We calculated the density and volume per atom of 11 crystals of the Cu3Au type with PBE, using the unnamed code. The results are shown in the table below. We should keep in mind that the mean atomic mass is not a calculated result. It is simply read off from the formula.

```json
[
  {"crystal": "KH3", "density (g/cm³)": 1.26, "volume per atom (Å³)": 13.8, "mean atomic mass (u)": 10.53},
  {"crystal": "K3Os", "density (g/cm³)": 3.62, "volume per atom (Å³)": 35.3, "mean atomic mass (u)": 76.88},
  {"crystal": "TiC3", "density (g/cm³)": 4.25, "volume per atom (Å³)": 8.2, "mean atomic mass (u)": 20.98},
  {"crystal": "Cs3Ta", "density (g/cm³)": 4.48, "volume per atom (Å³)": 53.8, "mean atomic mass (u)": 144.92},
  {"crystal": "NiSi3", "density (g/cm³)": 4.52, "volume per atom (Å³)": 13.1, "mean atomic mass (u)": 35.74},
  {"crystal": "ScAs3", "density (g/cm³)": 5.84, "volume per atom (Å³)": 19.2, "mean atomic mass (u)": 67.43},
  {"crystal": "GaGe3", "density (g/cm³)": 6.10, "volume per atom (Å³)": 19.6, "mean atomic mass (u)": 71.90},
  {"crystal": "NiGe3", "density (g/cm³)": 6.99, "volume per atom (Å³)": 16.4, "mean atomic mass (u)": 69.15},
  {"crystal": "PdTe3", "density (g/cm³)": 8.02, "volume per atom (Å³)": 25.3, "mean atomic mass (u)": 122.30},
  {"crystal": "MoPb3", "density (g/cm³)": 11.61, "volume per atom (Å³)": 25.7, "mean atomic mass (u)": 179.39},
  {"crystal": "CsIr3", "density (g/cm³)": 16.18, "volume per atom (Å³)": 18.2, "mean atomic mass (u)": 177.39}
]
```

The crystal with the highest density is CsIr3 (16.18 g/cm³), and the one with the lowest density is KH3 (1.26 g/cm³). There is a tendency in the table: where the density is higher, the mean atomic mass is usually higher as well. It is a tendency, not a strict law, so some crystals may not follow it.

One exception is given by NiGe3 and Cs3Ta, with values of density of 6.99 g/cm³ and 4.48 g/cm³ and values of mean atomic mass of 69.15 u and 144.92 u. Here the crystal with the higher density, NiGe3, has the lower mean atomic mass. Although the atoms in Cs3Ta are heavier than those in NiGe3, Cs3Ta is still the less dense of the two. This follows from density being the mean atomic mass divided by the volume per atom: in Cs3Ta each atom takes up 53.8 Å³, compared with 16.4 Å³.